For 13 crystals of two elements we calculated the Young's modulus and elastic constant C11 with rev-vdW-DF2, using Quantum ESPRESSO. The results are collected in the table below.

\begin{tabular}{lrr}
\hline
crystal & Young's modulus (GPa) & C11 (GPa) \\
\hline
HC (P-3m1) & 156 & 542.35 \\
PdO2 (CdI2 type) & 116 & 303.61 \\
ZnO (P4\_2/mnm) & 87 & 145.38 \\
BSb (P-6m2) & 73 & 241.18 \\
PbTe (rock salt) & 63 & 116.03 \\
ZrSe2 (CdI2 type) & 57 & 110.82 \\
SiSe2 (I-42d) & 40 & 47.85 \\
HgO (P3\_221) & 35 & 47.86 \\
PbSe (P6\_3mc) & 30 & 49.74 \\
CdCl2 (R-3m) & 26 & 54.31 \\
HgCl (I4/mmm) & 20 & 19.82 \\
PI3 (P6\_3) & 16 & 21.04 \\
SnI4 (P-43m) & 9 & 9.35 \\
\hline
\end{tabular}

The highest elastic constant C11 in the table belongs to HC, and the lowest elastic constant C11 belongs to SnI4. Sorting by elastic constant C11 and by Young's modulus gives broadly similar orders, since crystals with a higher elastic constant C11 tend to have a higher Young's modulus. When CdCl2 and SiSe2 are compared, the tendency is reversed: CdCl2 has the higher elastic constant C11, 54.31 GPa against 47.85 GPa, yet its Young's modulus is lower, 26 GPa against 40 GPa.